## Crystals that contain nitrogen compared by minimum direct gap and effective hole mass

Using SIESTA 5.4.2 at the LDA level, we computed the minimum direct gap and effective hole mass of 7 crystals that contain nitrogen. The table collects these results.

<table>
<tr><th>crystal</th><th>minimum direct gap (eV)</th><th>hole mass (mₑ)</th></tr>
<tr><td>NaSbN2 (R-3m)</td><td>1.67</td><td>1.66</td></tr>
<tr><td>YGa2N3 (I-4m2)</td><td>1.76</td><td>0.88</td></tr>
<tr><td>Al5GaN6 (P3m1)</td><td>3.85</td><td>0.75</td></tr>
<tr><td>BaTaNO2 (P4mm)</td><td>0.62</td><td>0.47</td></tr>
<tr><td>Zr2SN2 (P6_3/mmc)</td><td>1.54</td><td>0.44</td></tr>
<tr><td>YSc2GaN4 (P1)</td><td>0.53</td><td>0.36</td></tr>
<tr><td>YSc2InN4 (I-4m2)</td><td>0.59</td><td>0.33</td></tr>
</table>

The minimum direct gap ranges from 0.53 eV for YSc2GaN4 to 3.85 eV for Al5GaN6. In most cases, the crystal with the larger effective hole mass also has the larger minimum direct gap. Compare NaSbN2 with Al5GaN6. Although NaSbN2 has the larger effective hole mass of the two (1.66 mₑ against 0.75 mₑ), its minimum direct gap of 1.67 eV is smaller than the 3.85 eV of Al5GaN6.